Electron affinity, band gap and surface energy across films with (001) faces that contain oxygen

For 7 films with (001) faces that contain oxygen, the electron affinity, band gap and surface energy below were calculated with PBEsol in Quantum ESPRESSO 7.5.

```
crystal	crystal structure	film	electron affinity (eV)	band gap (eV)	surface energy (J/m²)
SiO2(001)	C2/c	13.7 Å	4.725	2.0	2.171
ZrHfO4(001)	P2_1	15.7 Å	1.572	2.3	2.606
HfO2(001)	P4_2/mnm	4.8 Å	2.137	2.6	2.414
Al4SiO8(001)	C2/m	14.8 Å	3.962	2.6	1.923
ZrGeO4(001)	I4_1/a	13.2 Å	3.653	3.9	1.086
La2O3(001)	P-3m1	18.1 Å	1.611	3.9	0.772
BeO(001)	P4_2/mnm	9.4 Å	1.540	5.5	1.914
```

The surface energy is highest for ZrHfO4(001) (2.606 J/m²) and lowest for La2O3(001) (0.772 J/m²). The band gap tends to be smaller where the surface energy is higher. BeO(001) runs against this: its surface energy is higher than that of La2O3(001) (1.914 J/m² against 0.772 J/m²), but its band gap is larger (5.5 eV against 3.9 eV). The band gap of Al4SiO8(001) is 2.6 eV, that of BeO(001) 5.5 eV, although their surface energy is nearly the same (1.923 J/m² against 1.914 J/m²).